Progress table: work function and density of states near the Fermi level of films with (110) faces

Below are the work function and density of states near the Fermi level for 9 films with (110) faces. I obtained every value from LDA calculations run in CP2K 2026.2.

```
crystal       crystal structure                     film  work function (eV)  DOS within 0.2 eV of the Fermi level (states/eV per atom)
TiAg(110)                P4/nmm                    6.1 Å               4.327                                                       1.22
YMg(110)              CsCl type                    8.1 Å               3.825                                                       1.14
YSc2Cu3(110)                  –   7 Å, Sc at the surface               3.669                                                       1.12
Fe3CoB2(110)               Fmm2                    8.8 Å               4.467                                                       0.73
TiMoSi4(110)               F222                    6.1 Å               4.516                                                       0.60
Sn(110)                       –  12 Å, Sn at the surface               4.661                                                       0.59
Al(110)                       –  10 Å, Al at the surface               4.053                                                       0.50
TiN(110)              rock salt                    7.4 Å               3.400                                                       0.49
Al2CuAg(110)               P4mm                    8.0 Å               4.562                                                       0.37
```

Of the crystals in the table, TiAg(110) has the highest density of states near the Fermi level (1.22 states/eV per atom) and Al2CuAg(110) the lowest density of states near the Fermi level (0.37 states/eV per atom). I looked for a trend between density of states near the Fermi level and work function but found none that is clear in these data.